Calculated distance to the site's neighbours and maximum gap near the Fermi level of tellurium-doped crystals

We collect here the distance to the site's neighbours and maximum gap near the Fermi level of 9 tellurium-doped crystals. PBEsol calculations in GPAW provide every value.

| crystal | crystal structure | defect | mean distance to neighbours (Å) | max. gap near the Fermi level (eV) |
|---|---|---|---|---|
| CsCl | rock salt | Te-doped, cell of 32 atoms | 3.637 | 3.3 |
| KI | Immm | Te-doped, −2.25% biaxial strain in the (110) plane, cell of 32 atoms | 3.502 | 3.0 |
| KNa4CuSb2 | R-3m | Te-doped, cell of 32 atoms | 2.459 | 0.6 |
| CdGeP2 | I-42d | Te-doped, cell of 32 atoms | 2.734 | 0.6 |
| CdS | zinc blende | Te-doped, cell of 32 atoms | 2.747 | 0.9 |
| GaSe | – | Te-doped, sheet, cell of 36 atoms | 2.632 | 2.0 |
| Na4BrCl3 | Pm-3m | Te-doped, cell of 32 atoms | 3.053 | 3.1 |
| GeS | – | Te-doped, sheet, cell of 32 atoms | 2.773 | 1.1 |
| KCl | rock salt | Te-doped, cell of 32 atoms | 3.311 | 3.5 |

The 3 crystals that contain chlorine have a mean maximum gap near the Fermi level of 3.3 eV, the others one of 1.4 eV. A larger distance to the site's neighbours usually goes with a larger maximum gap near the Fermi level, although the trend is not strict. Te-doped CdS and Te-doped GaSe run against this trend: Te-doped CdS has the larger distance to the site's neighbours (2.747 Å against 2.632 Å), yet its maximum gap near the Fermi level is smaller, 0.9 eV against 2.0 eV.